The table below gives the density, minimum direct gap, effective electron mass and volume per atom of 9 crystals that contain barium. All values come from PBE calculations carried out in VASP.

```
crystal               density (g/cm³)  minimum direct gap (eV)  electron mass (mₑ)  volume per atom (Å³)
BaSnO3 (Imma)                     6.9                     0.44               0.131                 14.59
BaAl2SnO6 (R32)                   5.9                     0.33               0.182                 11.48
BaCaMg2O4 (P4/mmm)                4.1                     0.62               0.287                 14.61
BaYbPI (R3m)                      5.6                     1.51               0.475                 34.90
BaSc2HfO6 (R32)                   6.1                     2.78               0.498                 13.57
Ba3ZrHfSnO9 (Amm2)                7.0                     3.74               0.562                 14.89
Ba4ZrHf2TiO12 (I4mm)              7.1                     2.71               0.755                 14.51
Ba4ZrHfTi2O12 (Amm2)              6.4                     2.36               0.761                 14.27
Ba3ZrTi2O9 (Pmm2)                 5.8                     2.56               0.767                 14.09
```

The effective electron mass and the minimum direct gap largely move together: where the effective electron mass is larger, the minimum direct gap is usually larger too. Compare Ba4ZrHfTi2O12 with BaSc2HfO6. The effective electron mass of Ba4ZrHfTi2O12 is larger (0.761 mₑ against 0.498 mₑ), while its minimum direct gap is smaller (2.36 eV against 2.78 eV). The 4 crystals that contain hafnium have a mean minimum direct gap of 2.90 eV, the others one of 1.09 eV. Ba3ZrHfSnO9 shows the largest minimum direct gap in the table (3.74 eV), while BaAl2SnO6 shows the smallest (0.33 eV).

The calculations say nothing about whether all of these crystals can be made. Some of them are purely hypothetical.